Survey of mean nearest-neighbour distance, Debye temperature and Poisson's ratio across crystals that contain nickel

This section reports calculated mean nearest-neighbour distance, Debye temperature and Poisson's ratio for 13 crystals that contain nickel. All values come from MEAM calculations carried out in LAMMPS.

| crystal | structure | mean nearest-neighbour distance (Å) | elastic Debye temperature (K) | Poisson's ratio |
|---|---|---|---|---|
| MnCoNi2 | Pmmm | 2.4833 | 433.6 | 0.32 |
| Fe4CoNi3 | P4mm | 2.4851 | 395.8 | 0.35 |
| MnFeCo3Ni3 | P-4m2 | 2.5046 | 451.3 | 0.32 |
| Fe3Co2Ni7 | P2/m | 2.5054 | 486.1 | 0.30 |
| Mn2CoNi5 | Pmmm | 2.5060 | 435.5 | 0.32 |
| Ni3Cu | Cu3Au type | 2.5063 | 450.9 | 0.30 |
| Ni3Cu4 | C2/m | 2.5126 | 407.2 | 0.32 |
| MnFeNi2 | Pmmm | 2.5268 | 429.2 | 0.32 |
| Ni3Pd | P6_3/mmc | 2.5405 | 410.8 | 0.32 |
| Ni3Pd2 | C2/m | 2.5665 | 361.1 | 0.35 |
| NiPd | P4mm | 2.5880 | 355.4 | 0.34 |
| Ni3Pt5 | Cmm2 | 2.6160 | 277.2 | 0.37 |
| NiPt7 | P2/m | 2.7030 | 253.0 | 0.39 |

The highest Debye temperature in the table belongs to Fe3Co2Ni7 (486.1 K). The lowest Debye temperature belongs to NiPt7 (253.0 K). Crystals with a higher Poisson's ratio tend, on the whole, to have a lower Debye temperature. One departure from the trend involves Fe4CoNi3 and NiPd. The Poisson's ratio is 0.35 for Fe4CoNi3 and 0.34 for NiPd, whereas the Debye temperature is 395.8 K and 355.4 K respectively, so the Debye temperature of Fe4CoNi3 is higher despite its higher Poisson's ratio. Among the crystals that contain cobalt, 5 in all, the mean Debye temperature comes to 440.5 K, whereas the other entries give a mean of 368.1 K.